**Bismuth-doped crystals: distance to the site's neighbours and change in volume per atom**

The table covers 16 bismuth-doped crystals. For each one it lists the distance to the site's neighbours and change in volume per atom, as calculated in VASP with PBE+D3(BJ).

<table>
<tr><th>crystal</th><th>crystal structure</th><th>defect</th><th>mean distance to neighbours (Å)</th><th>change in volume (%)</th></tr>
<tr><td>Te</td><td>P3_121</td><td>Bi-doped, cell of 27 atoms</td><td>2.995</td><td>−0.4</td></tr>
<tr><td>PtSnSe2S2</td><td>Pm</td><td>Bi-doped, cell of 24 atoms</td><td>2.890</td><td>1.4</td></tr>
<tr><td>Mo4Te3Se5</td><td>P3m1</td><td>Bi-doped, cell of 36 atoms</td><td>2.888</td><td>0.0</td></tr>
<tr><td>Sb2Te2Se</td><td>C2/m</td><td>Bi-doped, cell of 30 atoms</td><td>3.116</td><td>−0.6</td></tr>
<tr><td>CdH2O2</td><td>P-3m1</td><td>Bi-doped, cell of 45 atoms</td><td>2.392</td><td>3.4</td></tr>
<tr><td>HfPt2Te5Se</td><td>P3m1</td><td>Bi-doped, cell of 36 atoms</td><td>2.781</td><td>0.4</td></tr>
<tr><td>PtSe2</td><td>CdI2 type</td><td>Bi-doped, +1.6% biaxial strain in the (0001) plane, cell of 27 atoms</td><td>2.725</td><td>2.0</td></tr>
<tr><td>GaSbTeSe2</td><td>R3m</td><td>Bi-doped, cell of 35 atoms</td><td>3.005</td><td>0.6</td></tr>
<tr><td>MoSe2</td><td>P6_3/mmc</td><td>Bi-doped, +3% biaxial strain in the (0001) plane, cell of 24 atoms</td><td>2.766</td><td>0.1</td></tr>
<tr><td>Sb2TeSe2</td><td>R3m</td><td>Bi-doped, +3% biaxial strain in the (0001) plane, cell of 35 atoms</td><td>3.052</td><td>−0.7</td></tr>
<tr><td>In4TeSeS2</td><td>R3m</td><td>Bi-doped, cell of 32 atoms</td><td>2.923</td><td>−0.4</td></tr>
<tr><td>W4Se7S</td><td>P3m1</td><td>Bi-doped, cell of 36 atoms</td><td>2.894</td><td>1.3</td></tr>
<tr><td>ZrSeS</td><td>P3m1</td><td>Bi-doped, cell of 27 atoms</td><td>3.074</td><td>0.5</td></tr>
<tr><td>VW2MoS8</td><td>Pmm2</td><td>Bi-doped, cell of 24 atoms</td><td>2.615</td><td>5.7</td></tr>
<tr><td>Se</td><td>P3_121</td><td>Bi-doped, +3% biaxial strain in the (0001) plane, cell of 27 atoms</td><td>2.755</td><td>0.3</td></tr>
<tr><td>Al4TeSe2S</td><td>P3m1</td><td>Bi-doped, cell of 32 atoms</td><td>2.762</td><td>1.8</td></tr>
</table>

As a rule, the crystals with a larger change in volume per atom have a smaller distance to the site's neighbours, though the rule is not strict. The tendency does not hold everywhere. Take Bi-doped PtSnSe2S2 and Bi-doped Se: Bi-doped PtSnSe2S2 has the larger change in volume per atom, 1.4 % against 0.3 %, but its distance to the site's neighbours of 2.890 Å is larger than the 2.755 Å of Bi-doped Se.

If we split the table, the 13 crystals that contain selenium average 0.5 % in change in volume per atom, and the rest average 2.9 %. The largest change in volume per atom in the table belongs to Bi-doped VW2MoS8, at 5.7 %, and the smallest to Bi-doped Sb2TeSe2, at −0.7 %.